## Table of films with (100) faces with mean nearest-neighbour distance, surface energy, density of states near the Fermi level and work function

The table below lists the mean nearest-neighbour distance, surface energy, density of states near the Fermi level and work function of 9 films with (100) faces, all calculated with PBEsol in the unnamed plane-wave code.

| crystal | crystal structure | film | mean nearest-neighbour distance (Å) | surface energy (J/m²) | DOS within 0.2 eV of the Fermi level (states/eV per atom) | work function (eV) |
|---|---|---|---|---|---|---|
| CoNiSi4(100) | C2/m | 12.3 Å | 2.28 | 1.547 | 0.26 | 4.9 |
| VO2(100) | Pnma | 18.5 Å | 1.83 | 0.472 | 0.41 | 5.7 |
| SrYCoO4(100) | I4mm | 9.2 Å | 2.02 | 1.278 | 0.42 | 3.4 |
| TiO(100) | C2/m | 9.7 Å | 1.95 | 2.499 | 0.51 | 2.7 |
| MnGaNi2(100) | I4/mmm | 3.7 Å | 2.41 | 2.072 | 0.59 | 4.4 |
| TiIrO4(100) | Cmmm | 9.6 Å | 1.92 | 1.525 | 0.62 | 5.9 |
| TiMo8(100) | I4/mmm | 9.4 Å | 2.60 | 3.761 | 0.86 | 4.2 |
| BaFe2As2(100) | I4/mmm | 5.9 Å | 2.46 | 1.334 | 0.96 | 3.2 |
| TiW2(100) | Fmmm | 6.3 Å | 2.60 | 3.474 | 1.28 | 4.0 |

There is a general tendency for the surface energy to be higher when the mean nearest-neighbour distance is larger, but it is a tendency, not a strict rule. Compare BaFe2As2(100) with TiO(100). Although BaFe2As2(100) has the larger mean nearest-neighbour distance, 2.46 Å against 1.95 Å, its surface energy of 1.334 J/m² is lower than that of TiO(100), 2.499 J/m². Of all the entries, VO2(100) has the lowest surface energy (0.472 J/m²), while TiMo8(100) has the highest (3.761 J/m²).